### A table of antimony-doped crystals with their change in volume per atom, density of states near the Fermi level and distance to the site's neighbours

For 10 antimony-doped crystals, the table gives the change in volume per atom, density of states near the Fermi level and distance to the site's neighbours. These are calculated values, obtained with PBEsol in GPAW.

\begin{tabular}{lrrrrr}
\hline
crystal & crystal structure & defect & change in volume (\%) & DOS within 0.4 eV of the Fermi level (states/eV per atom) & mean distance to neighbours (Å) \\
\hline
Cs2GeCS & P-6m2 & Sb-doped, cell of 35 atoms & 2.95 & 0.44 & 2.45 \\
Cu2AuSn3 & P6\_3/mmc & Sb-doped, cell of 36 atoms & 0.28 & 0.33 & 2.76 \\
Ta5Si3 & I4/mcm & Sb-doped, cell of 32 atoms & 1.86 & 0.40 & 2.70 \\
CdSnSe2 & P4/mmm & Sb-doped, cell of 32 atoms & 1.27 & 0.20 & 2.91 \\
GeSn & zinc blende & Sb-doped, cell of 32 atoms & 0.96 & 0.14 & 2.69 \\
Si3GeC2 & P3m1 & Sb-doped, cell of 24 atoms & 2.77 & 0.21 & 2.21 \\
CoNi3Si2 & Pmc2\_1 & Sb-doped, cell of 24 atoms & 3.54 & 0.52 & 2.51 \\
SiGe2Sn & R3m & Sb-doped, cell of 28 atoms & 0.38 & 0.16 & 2.64 \\
Si5C & P-6m2 & Sb-doped, cell of 36 atoms & 2.09 & 0.18 & 2.51 \\
Si2GeSn & P3m1 & Sb-doped, cell of 36 atoms & 0.21 & 0.15 & 2.60 \\
\hline
\end{tabular}

The change in volume per atom is largest for Sb-doped CoNi3Si2, at 3.54 %, and smallest for Sb-doped Si2GeSn, at 0.21 %. There is a tendency for the density of states near the Fermi level and the change in volume per atom to rise together: crystals with a higher density of states near the Fermi level usually have a larger change in volume per atom. Sb-doped Cu2AuSn3 and Sb-doped Si5C go against the tendency. Although the density of states near the Fermi level of Sb-doped Cu2AuSn3 is higher (0.33 states/eV per atom versus 0.18 states/eV per atom), its change in volume per atom is smaller than that of Sb-doped Si5C (0.28 % versus 2.09 %). The same kind of exception appears with Sb-doped Ta5Si3 and Sb-doped Si3GeC2. Here Sb-doped Ta5Si3 is the one with the higher density of states near the Fermi level, 0.40 states/eV per atom as opposed to 0.21 states/eV per atom, yet the change in volume per atom of Sb-doped Ta5Si3, 1.86 %, is smaller than the 2.77 % found for Sb-doped Si3GeC2. If we take the 5 crystals that contain tin, their change in volume per atom averages 0.62 %. For the rest of the table the average is 2.64 %.